**Table of crystals that contain rubidium with elastic constant C44 and Young's modulus**

I computed elastic constant C44 and Young's modulus for 12 crystals that contain rubidium with PET-OMAD-S, using UPET. The results are in the table.

```
crystal,C44 (GPa),Young's modulus (GPa)
RbN3 (P4/mmm),0.8,13.4
RbBr (rock salt),4.0,17.2
CsRbH2 (P4/mmm),6.3,20.0
Rb3VO8 (I-42m),11.5,39.1
RbLiSe (P4/nmm),11.8,35.9
Rb2Mg5Sn3 (I4/mmm),12.6,29.1
RbZn4As3 (P4/mmm),13.9,45.7
RbSb2 (cubic Laves),18.3,44.9
RbLaAsCl (R3m),19.2,40.2
RbBiS2 (R-3m),26.1,58.4
RbLuS2 (R-3m),27.5,58.0
Rb2NbVO6 (Fm-3m),115.9,286.3
```

Of all entries, Rb2NbVO6 has the highest Young's modulus (286.3 GPa) and RbN3 the lowest (13.4 GPa). A higher elastic constant C44 tends to go with a higher Young's modulus, though not in every case. One exception: Rb2Mg5Sn3 has a higher elastic constant C44 than Rb3VO8, 12.6 GPa against 11.5 GPa, but its Young's modulus is lower, 29.1 GPa against 39.1 GPa.